**A table of transverse speed of sound, formation energy and minimum optical phonon frequency for crystals of space group P2/m**

Calculated transverse speed of sound, formation energy and minimum optical phonon frequency are given for 7 crystals of space group P2/m, using PET-OMAD-S as implemented in UPET.

| crystal | transverse speed of sound (km/s) | formation energy (eV/atom) | min. optical phonon at Γ (cm⁻¹) |
|---|---|---|---|
| Nb3Ag | 2.1 | 0.1615 | 70.1 |
| TaW3 | 2.3 | -0.0517 | 133.7 |
| Al2CuAg | 2.9 | -0.0894 | 71.9 |
| BaCaSi4 | 3.1 | -0.4022 | 106.5 |
| BaCaMg4As4 | 2.9 | -0.9254 | 82.3 |
| YScN2 | 5.1 | -1.9313 | 121.9 |
| Zr2HfTiN4 | 4.0 | -1.9384 | 136.6 |

We find the lowest formation energy for Zr2HfTiN4, -1.9384 eV/atom, and the highest for Nb3Ag, 0.1615 eV/atom. A higher formation energy mostly goes with a lower transverse speed of sound, though not in every case. An exception is BaCaSi4, whose formation energy of -0.4022 eV/atom exceeds that of BaCaMg4As4 (-0.9254 eV/atom), yet whose transverse speed of sound (3.1 km/s) is higher than that of BaCaMg4As4 (2.9 km/s).